**A table of Drude plasma energy and density of states near the Fermi level for crystals of two elements**

For 10 crystals of two elements, the Drude plasma energy and density of states near the Fermi level given below were calculated with r2SCAN in VASP. Before these calculations, the geometries were relaxed with PBEsol.

```
crystal,structure,Drude plasma energy (eV),DOS within 0.2 eV of the Fermi level (states/eV per atom)
ZnAu,CsCl type,9.73,0.2
AlRh,CsCl type,4.96,0.2
Ca2N,R-3m,2.83,0.3
YS,rock salt,7.09,0.4
TiAl2,I4/mmm,4.84,0.5
ZrS,P4/nmm,6.38,0.6
TaAl2,I4/mmm,6.34,0.6
TaW,CsCl type,8.24,0.7
TiS,P4/nmm,5.41,0.8
YZn,CsCl type,4.56,0.9
```

No crystal in the table exceeds ZnAu in Drude plasma energy, at 9.73 eV, and none falls below Ca2N, at 2.83 eV. Between the Drude plasma energy and the density of states near the Fermi level of these crystals there is no clear connection.